Here we turn to 9 crystals with the rock-salt structure. Their mean nearest-neighbour distance and maximum zone-centre phonon frequency without LO shift, as listed in the table, come from calculations with PBEsol+D3 performed in GPAW.

```
crystal	mean nearest-neighbour distance (Å)	max. phonon at Γ, no LO shift (cm⁻¹)
InTe	3.05	92.9
InAs	2.80	130.4
InP	2.71	184.2
GaAs	2.64	140.3
AlAs	2.61	205.6
GaP	2.54	185.5
AlP	2.51	259.7
MgO	2.10	410.4
SiC	2.02	430.3
```

Of the crystals listed, SiC has the highest maximum zone-centre phonon frequency without LO shift, at 430.3 cm⁻¹, and InTe the lowest, at 92.9 cm⁻¹. The table shows a general tendency for the maximum zone-centre phonon frequency without LO shift to decrease with increasing mean nearest-neighbour distance, even if individual crystals depart from it. A comparison of InP with GaAs runs the other way. With 2.71 Å against 2.64 Å, the mean nearest-neighbour distance of InP is larger, while its maximum zone-centre phonon frequency without LO shift, 184.2 cm⁻¹ against 140.3 cm⁻¹, is higher. Replacing one element by the next member below it in the same group, as in AlAs 205.6 cm⁻¹, GaAs 140.3 cm⁻¹, InAs 130.4 cm⁻¹, lowers the maximum zone-centre phonon frequency without LO shift at every step.